The table lists distance to the site's neighbours and gap between filled and empty levels for 10 zinc-doped crystals that contain silicon. All values were calculated with PBEsol in VASP 6.6.1.

| crystal | crystal structure | defect | mean distance to neighbours (Å) | gap between filled and empty levels (eV) |
|---|---|---|---|---|
| Tl2SiF6 | Fm-3m | Zn-doped, cell of 36 atoms | 2.911 | 0.823 |
| IrSi | P2_13 | Zn-doped, cell of 32 atoms | 2.736 | 0.000 |
| Co4Si3Ge | R3 | Zn-doped, cell of 32 atoms | 2.591 | 0.000 |
| CoSi | P2_13 | Zn-doped, cell of 32 atoms | 2.553 | 0.000 |
| CdSiAs2 | I-42d | Zn-doped, cell of 32 atoms | 2.500 | 0.622 |
| MgSiN2 | R-3m | Zn-doped, cell of 28 atoms | 2.167 | 3.885 |
| CaMgSi2O6 | C2/c | Zn-doped, cell of 40 atoms | 2.100 | 4.690 |
| NaGaSi2O6 | C2/c | Zn-doped, cell of 40 atoms | 2.065 | 0.000 |
| Al2SiO5 | Pnnm | Zn-doped, cell of 32 atoms | 2.055 | 0.000 |
| Mg2SiSnN4 | I-4 | Zn-doped, cell of 32 atoms | 2.049 | 1.957 |

In this table, distance to the site's neighbours and gap between filled and empty levels show no clear relation. The 3 crystals that contain magnesium have a mean gap between filled and empty levels of 3.511 eV. The others average 0.206 eV. Compare Zn-doped NaGaSi2O6 with Zn-doped Mg2SiSnN4. Their distance to the site's neighbours values, 2.065 Å and 2.049 Å, nearly match. Their gap between filled and empty levels values, 0.000 eV and 1.957 eV, clearly do not.